This table holds the band gaps for 18 crystals of space group Cm. None of it is measured: the numbers were computed with HSE06@PBE, using GPAW. We did not relax the structures again here. They come from an earlier relaxation with PBE. Unlike the other columns, the mean atomic mass is simply worked out from the formula. Not every crystal listed here need exist outside the calculation. Calculations of this kind do not show whether they can all be made, and some exist only on paper.

```
crystal	band gap (eV)	mean atomic mass (u)
HfSi2GeO8	4.8	36
Ga2InBN4	2.2	40
Na2TaNbO6	4.0	42
MgIn2Cd2SiO8	2.5	45
TaNb3N4O4	3.0	48
Na5Sb5P6H2	0.8	51
Ga8SbP7	0.9	56
Al5Ga3As7P	2.0	56
Al2In3As2P3	1.5	64
Al2Ga2SbAs3	1.2	67
Lu3GaO6	4.6	69
Ga5InAs5P	0.8	72
GeSnSb4Se8	0.4	94
Al2GaIn2Sb5	0.7	96
In4Te2SeS	0.8	103
Ge2SnTe3	0.5	108
Cd4Te3Se	1.0	114
InSb3Te4Se2	0.4	115
```

The mean atomic mass and the band gap mostly move in opposite directions here, with a few crystals out of step. Take Lu3GaO6 (mean atomic mass 69 u, band gap 4.6 eV) and Na5Sb5P6H2 (mean atomic mass 51 u, band gap 0.8 eV). The first has the higher mean atomic mass, but its band gap is larger, which goes against the trend. Averaged over the 5 crystals that contain oxygen, the band gap is 3.8 eV, compared with 1.0 eV for the remaining ones.